This table gives calculated net spin moment per atom and lattice parameter a for 6 crystals of space group P2/m that contain ruthenium. The method is PBEsol, and the calculations were done in the unnamed code.

```
crystal,net moment per atom (μB),a (Å)
Co8PdRu,1.35,6.157
Y2Fe3Ru3Si4,0.34,5.155
Cr3RuAs4,0.93,5.483
Al4Co3Ni2Ru3,0.14,6.368
La2Fe3Ru3Si4,0.32,5.277
Lu2Fe3Ru3Si4,0.34,5.096
```

Al4Co3Ni2Ru3 has the largest lattice parameter a in the table, 6.368 Å. The smallest lattice parameter a belongs to Lu2Fe3Ru3Si4, at 5.096 Å. Knowing the lattice parameter a of a crystal here says little about its net spin moment per atom.